**The maximum gap near the Fermi level and distance to the site's neighbours of chlorine-doped crystals**

For 17 chlorine-doped crystals, the maximum gap near the Fermi level and distance to the site's neighbours were calculated with PBE using the unnamed plane-wave code, and the results are given in the following table.

```
crystal     crystal structure                                                               defect  max. gap near the Fermi level (eV)  mean distance to neighbours (Å)
RbCa2AsSe               I-4m2                                           Cl-doped, cell of 25 atoms                               0.222                            2.738
CdTe                 wurtzite                                           Cl-doped, cell of 36 atoms                               0.565                            2.910
MgZn3O4                  P3m1                                           Cl-doped, cell of 32 atoms                               1.092                            2.432
MnZn2Te3                 Imm2                                           Cl-doped, cell of 36 atoms                               1.233                            2.879
WTeSe                       –                                    Cl-doped, sheet, cell of 36 atoms                               1.278                            2.486
Zn3SeS2                  P3m1                                           Cl-doped, cell of 48 atoms                               1.411                            2.582
SrAg4PbO4                  C2                                           Cl-doped, cell of 30 atoms                               1.484                            2.593
K2PdBr4                P4/mmm                                           Cl-doped, cell of 28 atoms                               1.631                            2.345
AgHF2                    R-3m                                           Cl-doped, cell of 32 atoms                               1.692                            1.802
Na6MgO4                P6_3mc                                           Cl-doped, cell of 44 atoms                               1.720                            2.600
Mg4Te3S                  P3m1                                           Cl-doped, cell of 32 atoms                               1.757                            2.879
PbTiO3                   Cmm2  Cl-doped, −2.4% biaxial strain in the (110) plane, cell of 40 atoms                               1.962                            2.366
LaHf2AgO6              Pmn2_1                                           Cl-doped, cell of 40 atoms                               2.459                            2.564
NbBiO4                   Pnna                                           Cl-doped, cell of 48 atoms                               2.818                            2.570
Ba2SrHf3O9               Cmmm                                           Cl-doped, cell of 30 atoms                               3.415                            2.515
Y2O3                     C2/m                                           Cl-doped, cell of 30 atoms                               3.704                            2.773
SrHBr                  P4/nmm                                           Cl-doped, cell of 48 atoms                               3.853                            3.227
```

No crystal in the table exceeded Cl-doped SrHBr in maximum gap near the Fermi level (3.853 eV), and none fell below Cl-doped RbCa2AsSe (0.222 eV). The maximum gap near the Fermi level and the distance to the site's neighbours did not appear to be related in any clear way for these crystals.

A mean maximum gap near the Fermi level of 2.917 eV was found for the 3 crystals that contain strontium, against 1.682 eV for the rest. Although their maximum gap near the Fermi level was almost identical, 1.692 eV for Cl-doped AgHF2 and 1.720 eV for Cl-doped Na6MgO4, the two differed clearly in distance to the site's neighbours, with 1.802 Å against 2.600 Å.